## Crystals that contain gallium: calculated band gap, effective electron mass and effective hole mass

The values of band gap, effective electron mass and effective hole mass below were calculated, not measured. They cover 16 crystals that contain gallium and were obtained with LAK in VASP. Structure relaxation was done separately, with PBE. Unlike the other columns, the mean atomic mass follows from the formula and was not calculated.

| crystal | structure | band gap (eV) | electron mass (mₑ) | mean atomic mass (u) | hole mass (mₑ) |
|---|---|---|---|---|---|
| ScAlGa2O6 | Cm | 3.59 | 0.4 | 30.74 | 2.45 |
| AlGaO3 | R3c | 4.65 | 0.3 | 28.94 | 1.57 |
| YGaO3 | R-3c | 4.77 | 0.5 | 41.33 | 1.35 |
| Al5GaIn2N8 | P3m1 | 1.55 | 0.3 | 34.15 | 0.85 |
| Al2GaBN4 | Pm | 4.45 | 0.3 | 23.82 | 0.76 |
| Sc2Ga2InN5 | R-3m | 1.68 | 0.4 | 41.42 | 0.76 |
| AlGaInN3 | Cm | 1.90 | 0.2 | 42.26 | 0.63 |
| AlGa5N6 | Cm | 2.89 | 0.2 | 38.30 | 0.51 |
| Sc2GaN3 | Immm | 1.54 | 0.4 | 33.61 | 0.48 |
| Al3Ga3AsP5 | Pmm2 | 2.11 | 0.4 | 43.33 | 0.33 |
| Al3Ga2AsP4 | R3m | 1.87 | 0.4 | 41.92 | 0.30 |
| Ga7As2P5 | R3m | 1.88 | 0.2 | 56.63 | 0.23 |
| Ga4In2As3P3 | P3m1 | 0.38 | 0.2 | 68.85 | 0.23 |
| Al2Ga2InAs5 | Cm | 1.38 | 0.1 | 68.28 | 0.21 |
| Al3GaSb2As2 | Fmm2 | 1.08 | 0.2 | 68.00 | 0.20 |
| AlGaIn3As5 | Cm | 0.78 | 0.1 | 81.58 | 0.13 |

Of all entries, ScAlGa2O6 has the largest effective hole mass (2.45 mₑ). AlGaIn3As5 has the smallest (0.13 mₑ). Where the mean atomic mass is higher, the effective hole mass is usually smaller. The tendency does not hold for Sc2Ga2InN5 and Sc2GaN3. Sc2Ga2InN5 has a higher mean atomic mass (41.42 u vs. 33.61 u). Its effective hole mass is nonetheless larger (0.76 mₑ vs. 0.48 mₑ).